## Crystals that contain germanium: formation energy and density of states near the Fermi level

This covers 9 crystals that contain germanium. For each one the table gives formation energy and density of states near the Fermi level, calculated with LDA in CP2K 2026.2.

| crystal | formation energy (eV/atom) | DOS within 0.2 eV of the Fermi level (states/eV per atom) |
|---|---|---|
| SiGe7 (R3) | 0.1429 | 0.147 |
| SiGe2Sn (P3m1) | 0.0975 | 0.044 |
| MgSi2GeP4 (I-4) | -0.1434 | 0.228 |
| GeSb2Te4 (R-3m) | -0.0037 | 0.333 |
| MgGeAs2 (P3m1) | -0.1090 | 0.269 |
| LaAlGe (P-6m2) | -0.7426 | 0.177 |
| GeSn5C4 (P3m1) | 0.8445 | 0.330 |
| Ga2GeTe2Se2 (I-4m2) | -0.1240 | 0.469 |
| Ge2Sb2O5 (P-3m1) | -0.8562 | 0.112 |

There is no clear trend between formation energy and density of states near the Fermi level in these crystals.